Bulk modulus, shear modulus, minimum optical phonon frequency and maximum zone-centre phonon frequency without LO shift of crystals that contain silicon

This entry covers 11 crystals that contain silicon. Their bulk modulus, shear modulus, minimum optical phonon frequency and maximum zone-centre phonon frequency without LO shift come from PET-OMat-S calculations run in UPET.

| crystal | structure | bulk modulus (GPa) | shear modulus (GPa) | min. optical phonon at Γ (cm⁻¹) | max. phonon at Γ, no LO shift (cm⁻¹) |
|---|---|---|---|---|---|
| Si3SnC4 | P-43m | 180 | 149.5 | 224.4 | 785.44 |
| WSi | WC type | 214 | 77.4 | 319.6 | 400.11 |
| NbSi2C3 | I-4m2 | 191 | 63.3 | 167.9 | 765.12 |
| TiWSiC3 | P3m1 | 191 | 58.2 | 76.3 | 757.57 |
| Si11Sn | P-4m2 | 80 | 53.7 | 67.4 | 493.43 |
| TiPdSi2 | Pmn2_1 | 147 | 50.0 | 100.2 | 373.04 |
| HfAlSiC | R3m | 142 | 49.5 | 134.6 | 559.39 |
| Si6Ge7Sn | R3 | 67 | 47.7 | 85.1 | 391.00 |
| Si6Ge5Sn | P3m1 | 68 | 45.5 | 39.8 | 460.09 |
| Y2AlSi2Sn | C2/m | 75 | 42.0 | 100.0 | 301.14 |
| Pd2SiGe | Pmma | 135 | 39.9 | 23.2 | 286.01 |

A higher minimum optical phonon frequency tends to come with a higher shear modulus in this table. HfAlSiC does not fit this tendency. Its minimum optical phonon frequency is higher than that of TiWSiC3 (134.6 cm⁻¹ against 76.3 cm⁻¹), yet its shear modulus is lower (49.5 GPa against 58.2 GPa). Averaged over the 3 crystals that contain germanium, the minimum optical phonon frequency is 49.4 cm⁻¹. For the rest it is 148.8 cm⁻¹.